### Computed density of states near the Fermi level and change in volume per atom for point defects in crystals that contain molybdenum

This table gives calculated density of states near the Fermi level and change in volume per atom for 8 point defects in crystals that contain molybdenum. The calculations used LDA and were run in GPAW.

| crystal | crystal structure | defect | DOS within 0.4 eV of the Fermi level (states/eV per atom) | change in volume (%) |
|---|---|---|---|---|
| WMo | CsCl type | 25% Pb | 0.921 | 5.1 |
| WMoSi3Ge | P4mm | Re-doped, cell of 24 atoms | 0.167 | -0.3 |
| Ta2Mo3C5 | P-6m2 | 20% O | 0.445 | 0.3 |
| BaMoO3 | cubic perovskite | 25% K | 0.342 | -2.0 |
| W3MoTe4Se4 | Pm | 25% Br | 0.303 | -2.1 |
| TiMoSi2 | Pmn2_1 | 25% Zr | 0.573 | 2.7 |
| MoB2 | P6/mmm | Al-doped, cell of 24 atoms | 0.477 | 5.1 |
| W3MoSi8 | P2/m | 12.5% As | 0.210 | 1.9 |

On the whole, the density of states near the Fermi level and the change in volume per atom rise together, though not in every case. Compare BaMoO3 with 25% K and W3MoSi8 with 12.5% As. The density of states near the Fermi level is 0.342 states/eV per atom for BaMoO3 with 25% K and 0.210 states/eV per atom for W3MoSi8 with 12.5% As, so BaMoO3 with 25% K has the higher density of states near the Fermi level. Still, its change in volume per atom of -2.0 % is smaller than the 1.9 % of W3MoSi8 with 12.5% As.